### Calculated volume per atom and band gap of crystals of two elements

For 11 crystals of two elements, the volume per atom and band gap were calculated with PBE+D4 in CP2K and are given below. The mean atomic mass is not a result of the calculations. It follows from the formula.

```
crystal,structure,volume per atom (Å³),mean atomic mass (u),band gap (eV)
SiC,P6_3mc,10.272,20,2.41
BP,wurtzite,11.360,21,1.04
CaO2,I4/mmm,12.325,24,2.77
CuO,P4_2/mmc,11.083,40,0.00
CuCl,zinc blende,19.386,49,0.53
MgAg,CsCl type,18.205,66,0.00
ZnTe,R3m,28.642,96,1.31
CdAg2,P6_3/mmc,19.375,109,0.00
In2Cd,I4/mmm,25.342,114,0.00
AgSb2,P2_1/c,29.435,117,0.29
ZnAu,R-3m,15.835,131,0.00
```

Crystals with a higher mean atomic mass tend to have a larger volume per atom as well. Compare ZnAu and ZnTe: mean atomic mass 131 u and 96 u, volume per atom 15.835 Å³ and 28.642 Å³. Despite the higher mean atomic mass, ZnAu has the smaller volume per atom. Of all entries, the volume per atom is largest for AgSb2, at 29.435 Å³, and smallest for SiC, at 10.272 Å³.